A computational survey of lattice parameter c, formation energy and maximum zone-centre phonon frequency without LO shift in crystals of space group Pnnm

For 9 crystals of space group Pnnm, the lattice parameter c, formation energy and maximum zone-centre phonon frequency without LO shift given below were computed with the unnamed code at the PBE level.

| crystal | c (Å) | formation energy (eV/atom) | max. phonon at Γ, no LO shift (cm⁻¹) |
|---|---|---|---|
| Al2Sn | 2.989 | 0.3143 | 295 |
| SiGe2 | 2.947 | 0.2972 | 302 |
| Ge2Sn | 3.138 | 0.2797 | 209 |
| FeTe2 | 3.894 | −0.1701 | 262 |
| PtGe2 | 2.993 | −0.3410 | 238 |
| La4Te3N2 | 4.216 | −1.5618 | 474 |
| La4Se3N2 | 4.127 | −1.8353 | 492 |
| La4S3N2 | 4.082 | −1.9321 | 502 |
| La4N2O3 | 3.703 | −2.3836 | 564 |

In general, the formation energy is lower where the maximum zone-centre phonon frequency without LO shift is higher, although the relation is not strict. A counterexample is given by SiGe2 and PtGe2. With a maximum zone-centre phonon frequency without LO shift of 302 cm⁻¹, SiGe2 exceeds PtGe2 (238 cm⁻¹) in this respect, but its formation energy, 0.2972 eV/atom, is higher than the −0.3410 eV/atom found for PtGe2.